### Lattice parameter a, density and formation energy of crystals with the Heusler structure

VASP 6.6.1 calculations with OFR2 supplied the lattice parameter a, density and formation energy of the 8 crystals with the Heusler structure tabulated below.

```
crystal	a (Å)	density (g/cm³)	formation energy (eV/atom)
CsNa2Bi	8.11	4.82	-0.41
CsNa2Sb	7.95	3.97	-0.45
CsNa2As	7.62	3.81	-0.35
CsNa2P	7.50	3.31	-0.24
TiTa2W	6.46	14.65	-0.01
Ta2WMo	6.42	16.13	-0.14
Ta2IrW	6.38	18.88	-0.31
V2CrFe	5.71	7.50	-0.17
```

The lattice parameter a ranges from 5.71 Å for V2CrFe to 8.11 Å for CsNa2Bi. A higher formation energy goes, on the whole, with a smaller lattice parameter a. Compared with Ta2IrW, TiTa2W has a higher formation energy, -0.01 eV/atom against -0.31 eV/atom. Even so, its lattice parameter a of 6.46 Å is larger than that of Ta2IrW, 6.38 Å.